Calculated volume per atom and density of crystals of space group P4/mmm

Calculations with PBEsol+D3 in GPAW 26.7.0 give the volume per atom and density of the 9 crystals of space group P4/mmm listed below. No calculation enters the mean atomic mass, which is fixed by the formula of each crystal.

| crystal | volume per atom (Å³) | mean atomic mass (u) | density (g/cm³) |
|---|---|---|---|
| NiPt | 12.6 | 126.89 | 16.7 |
| CuAu | 14.0 | 130.26 | 15.4 |
| NbRh | 14.9 | 97.91 | 10.9 |
| ZrTiN2 | 10.5 | 41.78 | 6.6 |
| CuO | 10.7 | 39.77 | 6.2 |
| AlNi | 11.5 | 42.84 | 6.2 |
| FeSi2 | 12.1 | 37.34 | 5.1 |
| Al3Cu | 14.4 | 36.12 | 4.2 |
| MgSi | 16.5 | 26.20 | 2.6 |

- Of all entries, NiPt shows the highest density and MgSi the lowest density.
- As a rule, though not without exceptions, a higher mean atomic mass goes with a higher density in this table.
- The tendency does not hold for CuAu and NiPt. The mean atomic mass of CuAu is higher (130.26 u against 126.89 u), but its density is lower (15.4 g/cm³ against 16.7 g/cm³).
- Although CuAu has the heavier atoms, it is the less dense of the two. Its atoms take up more room, 14.0 Å³ against 12.6 Å³ for NiPt, and that is the reason.